# Data set: band gaps of crystals of space group Cmc2_1

We calculate the band gaps of 9 crystals of space group Cmc2_1 with HSE06, running VASP 6.6.1, and collect the results in this table. All structures use geometries that r2SCAN relaxed beforehand. Unlike the other columns, the mean atomic mass follows from the formula rather than from the calculations.

```
crystal,mean atomic mass (u),band gap (eV)
Mg2PN3,20.3,5.1
CuSi2N3,27.0,4.2
Mg2AsN3,27.6,4.1
MgZn2S3,41.9,3.7
Mg2SbN3,35.4,2.7
MgZn2Te3,89.6,2.5
B3AsP2,28.2,1.8
Cd3Se2S,87.9,1.7
Cd3TeSe2,103.8,1.1
```

The band gap ranges from 1.1 eV for Cd3TeSe2 to 5.1 eV for Mg2PN3. In most cases, a crystal whose mean atomic mass is higher has a smaller band gap. The tendency does not hold for MgZn2S3 and B3AsP2. Although MgZn2S3 has a higher mean atomic mass (41.9 u, against 28.2 u for B3AsP2), its band gap of 3.7 eV is larger than the 1.8 eV of B3AsP2.